The following 6 crystals of space group P-3m1 that contain oxygen are shown with density and volume per atom. The calculations used PBE and were run in the unnamed plane-wave code. The mean atomic mass comes from the chemical formula, not from the calculations.

```
crystal,density (g/cm³),volume per atom (Å³),mean atomic mass (u)
Zn4O,6.82,13.51,55.50
AlO6,2.35,12.40,17.57
AlO,2.40,14.90,21.49
Ti2BiO3,5.72,17.06,58.79
MgO,3.43,9.75,20.15
MgTl2O2,8.12,19.01,93.01
```

Of these crystals, MgTl2O2 has the largest volume per atom, at 19.01 Å³. MgO has the smallest volume per atom, at 9.75 Å³. In general, the larger the volume per atom, the higher the mean atomic mass. Not every pair fits. For AlO6 the volume per atom is 12.40 Å³, for MgO it is 9.75 Å³, so AlO6 has the larger volume per atom. Its mean atomic mass, 17.57 u, is still lower than that of MgO, 20.15 u.